We calculated the band gaps of 11 crystals that contain indium with revPBE, using Elk. The results are shown in the table below. These calculations did not relax the structures themselves. The structures had already been relaxed with PBEsol. We should keep in mind that the mean atomic mass is not a calculated result. It is simply read off from the formula.

```
crystal             band gap (eV)  mean atomic mass (u)
InBi (Immm)                 0.000                   162
InTe (rock salt)            0.000                   121
InAg (R-3m)                 0.000                   111
GaInSb2 (P-4m2)             0.000                   107
InAs (rock salt)            0.000                    95
NaInSe2 (R-3m)              1.164                    74
AlGa2InAs4 (P-4m2)          0.533                    73
LiInSe2 (R-3m)              0.911                    70
YScInN3 (P3m1)              1.219                    48
ScInN2 (P4/mmm)             0.653                    47
InF3 (R-3c)                 4.421                    43
```

In this table, a larger band gap mostly comes with a lower mean atomic mass. We should read this as a tendency, since not every pair of crystals follows it. One exception is given by NaInSe2 and ScInN2, with values of band gap of 1.164 eV and 0.653 eV and values of mean atomic mass of 74 u and 47 u. Here the crystal with the larger band gap, NaInSe2, has the higher mean atomic mass.